### Data on crystals of space group Cm: formation energy and band gap

This table collects calculated formation energy and band gap for 12 crystals of space group Cm, obtained with rev-vdW-DF2 as implemented in VASP 6.6.1.

```
crystal,formation energy (eV/atom),band gap (eV)
ZrHf2TeSe4S,-1.3251,0.000
ZrSnS4,-1.0421,0.000
Te3CS,0.6685,0.000
AlGaBAs3,-0.0354,0.000
Ta2W4C5N,-0.3531,0.000
Mo3SnTe6Se2,-0.1621,0.000
Ga2In2Te2SeS,-0.4047,0.172
GaIn3Te2SeS,-0.3996,0.193
Sc6Sn3Te11Se,-0.9472,0.324
ZrHf2Se5S,-1.4137,0.354
Sn6Se11S,-0.3520,0.366
Ge4Te2SeS,-0.1674,0.415
```

Sorting the entries by band gap gives no recognizable pattern in the formation energy. Split by whether they contain zirconium, the crystals give mean values of formation energy of -1.2603 eV/atom for the 3 that do and -0.2392 eV/atom for those that do not.